### Crystals of three elements: calculated elastic constant C12 and Young's modulus

The table below lists the calculated elastic constant C12 and Young's modulus of 10 crystals of three elements. All values were obtained with PET-OMAD-S in UPET.

| crystal | C12 (GPa) | Young's modulus (GPa) |
|---|---|---|
| VWC (I-4m2) | 158 | 245 |
| TiPtMo6 (Pm-3) | 148 | 275 |
| ZnAl4Pd (I422) | 83 | 82 |
| Si6SnC (R3m) | 66 | 129 |
| ZrCoBi (half-Heusler) | 60 | 168 |
| SrAuSb (P6_3/mmc) | 55 | 77 |
| RbLaO2 (R-3m) | 51 | 147 |
| Li2AgGe (Heusler) | 50 | 50 |
| Al4As3P (R3m) | 46 | 95 |
| Li2AlPb (P4/mmm) | 6 | 47 |

Crystals with a higher elastic constant C12 tend to have a higher Young's modulus as well. Compare ZnAl4Pd with RbLaO2. The elastic constant C12 is higher for ZnAl4Pd (83 GPa against 51 GPa), but the Young's modulus of ZnAl4Pd is lower (82 GPa against 147 GPa). Among these crystals, TiPtMo6 has the highest Young's modulus at 275 GPa, while Li2AlPb has the lowest at 47 GPa.